## Results on density, mean nearest-neighbour distance and formation energy for crystals of space group R3m

For 7 crystals of space group R3m, density, mean nearest-neighbour distance and formation energy were calculated with VASP at the PBE+D3(BJ) level, and the results are collected below. Mean atomic masses were taken from the formulas, not from the calculations.

```
crystal	mean atomic mass (u)	density (g/cm³)	mean nearest-neighbour distance (Å)	formation energy (eV/atom)
GaTlGe2Te2	112.4	6.3	2.614	-0.0679
Ta4SnSe10	108.8	8.2	2.626	-0.6354
InSbTe3	123.9	6.7	2.984	-0.1850
InBi3Te3	160.7	8.3	3.097	-0.0941
ZnSnO3	46.4	6.4	2.049	-1.4501
BiSb3Se6	104.8	6.5	2.848	-0.3029
ReWS4	83.0	8.0	2.401	-0.6478
```

The largest mean nearest-neighbour distance in the table belongs to InBi3Te3, at 3.097 Å, and the smallest to ZnSnO3, at 2.049 Å. Where the mean nearest-neighbour distance is larger, the mean atomic mass is usually higher too. Against this trend, BiSb3Se6 has a larger mean nearest-neighbour distance than GaTlGe2Te2 (2.848 Å and 2.614 Å), but its mean atomic mass of 104.8 u is lower than the 112.4 u of GaTlGe2Te2.